### Crystals of space group I4_1/amd and their calculated minimum direct gaps

Calculations with LDA in FLEUR give the minimum direct gaps listed below for 10 crystals of space group I4_1/amd. Prior to the calculations, each crystal structure had been relaxed with PBEsol. The mean atomic mass is given by the formula of each crystal and does not come from the calculations.

```
crystal  minimum direct gap (eV)  mean atomic mass (u)
NaLaS2                     2.298                 56.51
BiVO4                      2.494                 53.99
NaLaO2                     3.003                 48.47
ScInN2                     1.746                 46.95
GeO2                       2.852                 34.88
CaZnO2                     3.066                 34.36
MgZnO2                     3.145                 30.42
TiO2                       2.375                 26.62
NaScO2                     3.423                 24.99
SiO2                       6.759                 20.03
```

The minimum direct gap ranges from 1.746 eV for ScInN2 to 6.759 eV for SiO2. On the whole, a larger minimum direct gap goes together with a lower mean atomic mass in this table.

The tendency does not hold for every pair. For NaLaO2, the minimum direct gap is larger than for TiO2 (3.003 eV and 2.375 eV), but the mean atomic mass is higher (48.47 u and 26.62 u). The tendency is also not followed by BiVO4 relative to ScInN2. At 2.494 eV, the minimum direct gap of BiVO4 is larger than that of ScInN2 (1.746 eV), whereas the mean atomic mass of BiVO4, at 53.99 u, is higher than that of ScInN2, at 46.95 u.